Calculated mean nearest-neighbour distance and density of states near the Fermi level are given for 9 crystals of three elements. The calculations used HSE06 and were run in VASP. The mean atomic mass is not a calculated quantity. It follows directly from the chemical formula.

| crystal | mean nearest-neighbour distance (Å) | mean atomic mass (u) | DOS within 0.2 eV of the Fermi level (states/eV per atom) |
|---|---|---|---|
| Nb6AlPb (Pm-3) | 2.5998 | 99.0 | 0.829 |
| SrSnSe3 (cubic perovskite) | 2.8481 | 88.6 | 0.369 |
| Cd3SnO (Pm-3m) | 2.5297 | 94.4 | 0.295 |
| MgInSb (half-Heusler) | 3.0583 | 87.0 | 0.290 |
| Zn3SnO (Pm-3m) | 2.3293 | 66.2 | 0.270 |
| Li2GaRh (F-43m) | 2.5739 | 46.6 | 0.268 |
| TiTa3C4 (Pm-3m) | 2.2076 | 79.8 | 0.219 |
| MgAgSb (half-Heusler) | 2.8194 | 84.6 | 0.115 |
| MgCuSb (half-Heusler) | 2.6855 | 69.9 | 0.089 |

The density of states near the Fermi level and the mean atomic mass broadly rise together: a higher density of states near the Fermi level usually comes with a higher mean atomic mass. Zn3SnO and MgAgSb do not follow this tendency. Zn3SnO has the higher density of states near the Fermi level (0.270 states/eV per atom against 0.115 states/eV per atom), but its mean atomic mass (66.2 u) is lower than that of MgAgSb (84.6 u). Splitting the table by whether the crystals contain magnesium gives mean densities of states near the Fermi level of 0.165 states/eV per atom for those 3 crystals and 0.375 states/eV per atom for the others. The density of states near the Fermi level ranges from 0.089 states/eV per atom for MgCuSb to 0.829 states/eV per atom for Nb6AlPb.